Comparing crystals that contain tantalum by mean nearest-neighbour distance and minimum optical phonon frequency

Each row of the table is one of 14 crystals that contain tantalum, with its mean nearest-neighbour distance and minimum optical phonon frequency as obtained from PET-OMAD-S calculations in UPET 0.3.1.

```
crystal     structure  mean nearest-neighbour distance (Å)  min. optical phonon at Γ (cm⁻¹)
Li2TaPO6         P4/m                                1.873                          −512.67
TaVS5            I4mm                                2.213                           −44.30
TaSiGeC           R3m                                2.052                            12.87
TiTaSi2         P-6m2                                2.650                           144.29
TiTaSi2Ge2       F222                                2.569                           132.64
LiTa2HO6           R3                                1.752                         −1371.67
ZrTaWC3          P3m1                                2.217                            99.57
TaPd2          I4/mmm                                2.722                           127.00
LuTaS2          P-6m2                                2.515                           −49.62
TiTaSi           P3m1                                2.699                           145.86
SrTaP2Br         Ima2                                2.562                           −46.59
HfTaSi           Ima2                                2.640                           101.16
Ta2VSi6          C222                                2.515                           125.53
TaNi3          I4/mmm                                2.538                           165.73
```

The minimum optical phonon frequency mostly follows the mean nearest-neighbour distance, so that a larger mean nearest-neighbour distance tends to come with a higher minimum optical phonon frequency. This does not hold for TaPd2 and TaNi3. Although TaPd2 has the larger mean nearest-neighbour distance of the two (2.722 Å against 2.538 Å), its minimum optical phonon frequency is lower, at 127.00 cm⁻¹ against 165.73 cm⁻¹. The two ends of the minimum optical phonon frequency column are TaNi3, whose value of 165.73 cm⁻¹ is the highest, and LiTa2HO6, whose value of −1371.67 cm⁻¹ is the lowest. By convention, the phonon frequencies in this table are given as negative when they are imaginary. A structure with such a frequency is not stable in its present form. The calculations describe the crystals as given, but they do not establish that all of them can be made. Some have so far existed only on paper.